### Crystals of space group Pnma: mean nearest-neighbour distance and band gap

We calculated the mean nearest-neighbour distance and band gap of 15 crystals of space group Pnma with vdW-DF-C09, using SIESTA, and the results are listed below. The mean atomic mass column is not computed by the method. It is fixed by the formula of each crystal.

| crystal | mean nearest-neighbour distance (Å) | mean atomic mass (u) | band gap (eV) |
|---|---|---|---|
| CaH2 | 2.27 | 14.03 | 3.011 |
| SrH2 | 2.46 | 29.88 | 3.051 |
| MoO3 | 1.78 | 35.99 | 1.509 |
| SrZrO3 | 2.18 | 45.37 | 3.671 |
| BaH2 | 2.64 | 46.45 | 2.709 |
| NiGe | 2.34 | 65.66 | 0.000 |
| SrCaGe | 3.10 | 66.78 | 0.435 |
| PbH2 | 2.02 | 69.74 | 0.646 |
| PbF2 | 2.49 | 81.73 | 4.082 |
| SrCaSn | 3.25 | 82.14 | 0.246 |
| BiSCl | 2.78 | 92.16 | 1.606 |
| PbCl2 | 2.92 | 92.70 | 3.670 |
| SnBr2 | 2.94 | 92.84 | 2.238 |
| BiSeCl | 2.87 | 107.80 | 1.502 |
| PbBr2 | 3.05 | 122.34 | 3.024 |

Crystals with a larger mean nearest-neighbour distance tend to have a higher mean atomic mass as well, though not in every case. The tendency does not hold for SrH2 and PbH2. The mean nearest-neighbour distance of SrH2 is 2.46 Å and that of PbH2 is 2.02 Å, but the mean atomic mass of SrH2 (29.88 u) is lower than that of PbH2 (69.74 u).

A further counterexample: SrCaGe has a larger mean nearest-neighbour distance than BiSCl (3.10 Å and 2.78 Å), yet the mean atomic mass of SrCaGe is lower, at 66.78 u against 92.16 u for BiSCl. SrCaGe and PbBr2 have nearly the same mean nearest-neighbour distance (3.10 Å and 3.05 Å), but their mean atomic mass differs clearly: 66.78 u against 122.34 u.